**Work function and density of states near the Fermi level of films that contain carbon**

The table below lists the work function and density of states near the Fermi level of 12 films that contain carbon, all calculated with PBEsol in SIESTA 5.4.2. All calculations start from crystal structures that were first relaxed with PBE.

```
crystal         crystal structure    film  work function (eV)  DOS within 0.2 eV of the Fermi level (states/eV per atom)
Re2C(10-10)              P6_3/mmc   5.0 Å                4.66                                                       0.66
Ta2C(10-10)             CdI2 type  10.8 Å                3.17                                                       0.65
TaVC2(110)                 P4/mmm   6.5 Å                3.73                                                       0.64
TaC(11-20)                WC type  10.7 Å                3.82                                                       0.61
Ti2AlC(10-10)            P6_3/mmc  13.3 Å                3.20                                                       0.59
SnGeSiC(11-20)                R3m   5.7 Å                4.75                                                       0.47
SiC(10-10)              NiAs type   9.9 Å                5.94                                                       0.43
WC(10-10)               NiAs type  12.6 Å                4.57                                                       0.32
Si6GeC(11-20)                P3m1   5.5 Å                4.89                                                       0.28
Si6SnC(11-20)                 R3m  11.3 Å                4.16                                                       0.28
ScTaC2(11-20)                R-3m   9.6 Å                3.35                                                       0.27
GeSnC2(11-20)                 R3m   6.8 Å                4.28                                                       0.18
```

Of all entries, Re2C(10-10) shows the highest density of states near the Fermi level and GeSnC2(11-20) the lowest. Within this table, the work function and the density of states near the Fermi level show no clear relation to each other.

A similar work function does not guarantee a similar density of states near the Fermi level. For Re2C(10-10) and WC(10-10), the work functions are 4.66 eV and 4.57 eV, while the densities of states near the Fermi level are 0.66 states/eV per atom and 0.32 states/eV per atom. Averaged over the 3 crystals that contain germanium, the density of states near the Fermi level is 0.31 states/eV per atom, while the remaining crystals average 0.49 states/eV per atom.